### Calculated minimum optical phonon frequency and lattice parameter a of crystals of space group P4/nmm that contain tellurium

The values in the table below are the minimum optical phonon frequency and lattice parameter a of 6 crystals of space group P4/nmm that contain tellurium, calculated with r2SCAN using the unnamed code. The mean atomic mass follows from the formula of each crystal and is not one of the calculated results.

```json
[
  {"crystal": "NaAuTe", "min. optical phonon at Γ (cm⁻¹)": -52, "mean atomic mass (u)": 116, "a (Å)": 4.545},
  {"crystal": "ZrSnTe", "min. optical phonon at Γ (cm⁻¹)": 78, "mean atomic mass (u)": 113, "a (Å)": 4.093},
  {"crystal": "CsNaTe", "min. optical phonon at Γ (cm⁻¹)": -75, "mean atomic mass (u)": 94, "a (Å)": 5.329},
  {"crystal": "NaAgTe", "min. optical phonon at Γ (cm⁻¹)": 30, "mean atomic mass (u)": 86, "a (Å)": 4.524},
  {"crystal": "NaCuTe", "min. optical phonon at Γ (cm⁻¹)": -29, "mean atomic mass (u)": 71, "a (Å)": 4.364},
  {"crystal": "NaLiTe", "min. optical phonon at Γ (cm⁻¹)": 72, "mean atomic mass (u)": 53, "a (Å)": 4.522}
]
```

- No crystal in the table has a lattice parameter a above that of CsNaTe, which is 5.329 Å, or below that of ZrSnTe, which is 4.093 Å.
- The minimum optical phonon frequency tends to move opposite to the lattice parameter a, in the sense that crystals whose lattice parameter a is larger mostly have a lower minimum optical phonon frequency.
- An example that does not follow the pattern is NaAgTe, whose lattice parameter a of 4.524 Å exceeds the 4.364 Å of NaCuTe, while the minimum optical phonon frequency of NaAgTe (30 cm⁻¹) is higher than that of NaCuTe (-29 cm⁻¹).
- With a lattice parameter a of 4.545 Å, NaAuTe is almost level with NaLiTe at 4.522 Å, but the minimum optical phonon frequency is -52 cm⁻¹ for NaAuTe and 72 cm⁻¹ for NaLiTe.
- Take NaCuTe 4.364 Å, NaAgTe 4.524 Å, NaAuTe 4.545 Å, where one element moves down its group and the rest stay the same. The lattice parameter a goes up at every step.

The table lists the phonon frequencies, and any that are negative are really imaginary. That is the sign that the structure is not stable in this particular form.